### Crystals that contain magnesium: calculated elastic constant C44 and bulk modulus

We calculate the elastic constant C44 and bulk modulus of 14 crystals that contain magnesium with PET-OMAD-S in UPET, and the table below gives the results.

```
crystal              C44 (GPa)  bulk modulus (GPa)
BaMg2Si2 (I4/mmm)           47               48.00
MgAl4CdS8 (F-43m)           49               81.90
LiMgPdSn (F-43m)            64               77.30
Mg2TeS (R3m)                10               42.25
Li3MgAl4 (P-4m2)            25               46.09
MgCdO2 (I-42d)              47              110.38
MgZnSi2O6 (R3)              67              196.72
LiMgSn (P6_3/mmc)           15               36.02
Mg2ZnTe3 (I-4m2)            18               38.63
MgCu2 (cubic Laves)         54               94.66
Mg2VGaP4 (I-4)              18               67.57
MgPd (P4/mmm)               65               98.69
Mg2ZnCd3Se5S (P3m1)         12               50.72
Mg3ZnO4 (Pm-3m)            135              172.73
```

The elastic constant C44 is highest for Mg3ZnO4, at 135 GPa, and lowest for Mg2TeS, at 10 GPa. Crystals with a higher elastic constant C44 mostly have a higher bulk modulus as well. LiMgPdSn and MgCdO2 go against this tendency: LiMgPdSn has the higher elastic constant C44 (64 GPa against 47 GPa), yet its bulk modulus is lower, 77.30 GPa against 110.38 GPa. For the remaining crystals the mean elastic constant C44 is 34 GPa, while for the 3 that contain oxygen it is 83 GPa.